Using CP2K 2026.2 at the optB88-vdW level, we calculated the mean nearest-neighbour distance and band gap of 10 crystals of space group R-3m that contain nitrogen. The values are listed below. Note the mean atomic mass column: it comes straight from the formula rather than from the calculations.

```
crystal  mean nearest-neighbour distance (Å)  mean atomic mass (u)  band gap (eV)
CaCN2                                  1.547                  20.0          3.518
GaAlN2                                 2.072                  31.2          1.989
ZrTiN2                                 2.192                  41.8          0.000
Ca2N                                   2.422                  31.4          0.000
HfNCl                                  2.321                  76.0          2.200
ZrTi3N4                                2.157                  36.4          0.000
ZrWN2                                  2.210                  75.8          0.000
Sr2N                                   2.605                  63.1          0.000
ZrIN                                   2.472                  77.4          0.724
HfTi3N4                                2.156                  47.3          0.000
```

As the mean atomic mass becomes higher, the mean nearest-neighbour distance mostly becomes larger too, with some exceptions. The trend does not hold everywhere. Compare HfTi3N4 and Ca2N, with a mean atomic mass of 47.3 u and 31.4 u respectively. Although HfTi3N4 has the higher mean atomic mass, its mean nearest-neighbour distance of 2.156 Å is smaller than the 2.422 Å found for Ca2N. HfNCl likewise does not follow the trend when set against Sr2N. Its mean atomic mass is higher (76.0 u versus 63.1 u), whereas its mean nearest-neighbour distance is smaller (2.321 Å versus 2.605 Å).